The effective electron mass, density, shear modulus and transverse speed of sound given below for 6 crystals that contain lanthanum were obtained from PBE calculations performed with the unnamed code.

| crystal | structure | electron mass (mₑ) | density (g/cm³) | shear modulus (GPa) | transverse speed of sound (km/s) |
|---|---|---|---|---|---|
| LaAl2GaO6 | R3 | 0.4 | 5.5 | 79.93 | 3.8 |
| La2YAl3O9 | P-3m1 | 0.5 | 6.1 | 117.95 | 4.4 |
| KLaTi2O6 | Fm-3m | 0.6 | 5.1 | 104.65 | 4.5 |
| Ba2LaSbO6 | C2/m | 0.6 | 6.3 | 36.84 | 2.4 |
| LaYAl2O6 | Imm2 | 0.9 | 5.8 | 101.04 | 4.2 |
| NaLaHf2O6 | Cmmm | 0.9 | 7.5 | 93.35 | 3.5 |

In most cases, a crystal whose transverse speed of sound is higher also has a shear modulus that is higher. LaAl2GaO6 and NaLaHf2O6 depart from this trend: LaAl2GaO6 has the higher transverse speed of sound (3.8 km/s against 3.5 km/s), yet its shear modulus is lower (79.93 GPa against 93.35 GPa).

Across the table, the transverse speed of sound is highest for KLaTi2O6 (4.5 km/s) and lowest for Ba2LaSbO6 (2.4 km/s). Of the crystals listed, 3 contain aluminium. Their transverse speed of sound averages 4.1 km/s, whereas the remaining crystals average 3.5 km/s.